Crystals that contain oxygen, calculated exciton binding energy and refractive index at 589 nm

Set: 6 crystals that contain oxygen. Quantities: exciton binding energy and refractive index at 589 nm. Source: HSE06+BSE calculations in VASP. The input structures had been relaxed with HSE06 first. The mean atomic mass was not computed in these runs. It is set by the composition.

| crystal | structure | binding energy of the lowest direct exciton (eV) | refractive index at 589 nm | mean atomic mass (u) |
|---|---|---|---|---|
| SiO2 | P3_221 | 1.224 | 1.60 | 20 |
| Rb2KNb3O9 | P3m1 | 0.710 | 2.25 | 42 |
| AlCuO2 | P6_3/mmc | 0.607 | 2.46 | 31 |
| LiNbO3 | P4mm | 0.603 | 2.19 | 30 |
| K2TaNbO6 | R3m | 0.517 | 2.36 | 45 |
| TeO2 | P4_12_12 | 0.471 | 2.52 | 53 |

In most cases, where the exciton binding energy is larger, the mean atomic mass is lower. The trend fails for Rb2KNb3O9 against LiNbO3. Exciton binding energy: 0.710 eV and 0.603 eV. Mean atomic mass: 42 u and 30 u. The mean atomic mass of Rb2KNb3O9 is higher despite the larger exciton binding energy.